Table of lattice parameter a, Fermi velocity and density of states near the Fermi level for crystals of space group R3m

Calculations with r2SCAN+rVV10 in the unnamed plane-wave code supplied the lattice parameter a, Fermi velocity and density of states near the Fermi level of the 7 crystals of space group R3m shown in the table.

```
crystal    a (Å)  mean Fermi velocity (×10⁵ m/s)  DOS within 0.2 eV of the Fermi level (states/eV per atom)
ZnSiSb2   4.2710                            4.96                                                        0.2
SiPbSb2   4.1680                            4.28                                                        0.2
CuGeAsTe  4.0920                            4.50                                                        0.3
SnGeSiC   3.0819                            8.90                                                        0.3
HfSiSnC   3.1373                            3.65                                                        0.5
ReTeS     3.2741                            2.90                                                        0.8
NbTe2     3.6903                            2.62                                                        0.9
```

A mean density of states near the Fermi level of 0.7 states/eV per atom applies to the 3 crystals that contain tellurium, while the rest average 0.3 states/eV per atom. A higher density of states near the Fermi level tends to go with a lower Fermi velocity, although not in every case. One departure from the trend concerns SnGeSiC and SiPbSb2. The density of states near the Fermi level is 0.3 states/eV per atom for SnGeSiC and 0.2 states/eV per atom for SiPbSb2, while the Fermi velocity is 8.90 ×10⁵ m/s and 4.28 ×10⁵ m/s respectively, so the Fermi velocity of SnGeSiC is higher.

Such calculations leave open whether each of these crystals can be synthesized. Some of them have been described only theoretically.